Table of shear modulus and elastic constant C11 for crystals of three elements

For 16 crystals of three elements, we report the shear modulus and elastic constant C11 as obtained from calculations with EAM, run in LAMMPS 22 Jul 2025.

| crystal | structure | shear modulus (GPa) | C11 (GPa) |
|---|---|---|---|
| TiTaMo2 | P4mm | 85.17 | 292.9 |
| Co2NiPt12 | I4/m | 76.30 | 369.5 |
| FeAuPt2 | P4/mmm | 65.16 | 299.1 |
| FeCo2Pd4 | R-3m | 59.75 | 289.7 |
| Fe7Pd6Pt | P4/mmm | 55.86 | 275.4 |
| Co4Ag3Pd | R-3m | 54.51 | 253.8 |
| Fe2CoNi | Heusler | 54.35 | 177.8 |
| FeCo2Pd | P4/mmm | 54.11 | 200.6 |
| Fe4Ni3Pt | P4/mmm | 48.17 | 174.6 |
| Ta2Co9W | R3m | 47.89 | 285.3 |
| Fe6AuPt | P4/mmm | 40.86 | 165.7 |
| TiTaCu2 | Heusler | 35.61 | 148.1 |
| CoCu2Ag | P3m1 | 33.48 | 170.1 |
| CoCu6Ag | P4/mmm | 29.09 | 128.2 |
| AlCoCu2 | R3m | 28.86 | 135.9 |
| NiCu2Ag | R3m | 28.23 | 159.2 |

The shear modulus is highest for TiTaMo2, with 85.17 GPa, and lowest for NiCu2Ag, with 28.23 GPa. Looking at the shear modulus and the elastic constant C11 side by side, the two tend to increase together: a higher shear modulus mostly comes with a higher elastic constant C11. Set against Ta2Co9W, Fe2CoNi breaks the pattern: with 54.35 GPa its shear modulus is higher than the 47.89 GPa of Ta2Co9W, but with 177.8 GPa its elastic constant C11 is lower than the 285.3 GPa of Ta2Co9W. Averaged over the 5 crystals that contain copper, the shear modulus is 31.05 GPa. For the remaining crystals the mean is 58.38 GPa.